**Elastic constant C33, Poisson's ratio and elastic constant C12 of crystals that contain iodine**

Calculated elastic constant C33, Poisson's ratio and elastic constant C12 are given for 9 crystals that contain iodine. The calculations were done with PBEsol in VASP 6.6.1.

```
crystal,C33 (GPa),Poisson's ratio,C12 (GPa)
Co2IN (P-4m2),136.4,0.4436,99.1
NaSr2AsI2 (P-6m2),52.5,0.3048,19.5
AgI (wurtzite),48.0,0.4126,30.9
InTlI2 (P4/mmm),38.8,0.3212,15.5
Cs2IF (P4/mbm),36.5,0.2893,8.0
BaLi4Se2I2 (P4/mmm),31.0,0.3201,22.1
K3IBr2 (P-6m2),30.6,0.2975,10.9
K2AgI3 (P-3m1),28.8,0.3984,20.2
LiSe3I (P6_3),23.2,0.2946,6.3
```

The Poisson's ratio and the elastic constant C12 tend to rise together. A higher Poisson's ratio is mostly found with a higher elastic constant C12. InTlI2 is an exception. Its Poisson's ratio is higher than that of NaSr2AsI2 (0.3212 against 0.3048). Yet its elastic constant C12, 15.5 GPa, is lower than that of NaSr2AsI2, 19.5 GPa. The Poisson's ratio ranges from 0.2893 for Cs2IF to 0.4436 for Co2IN.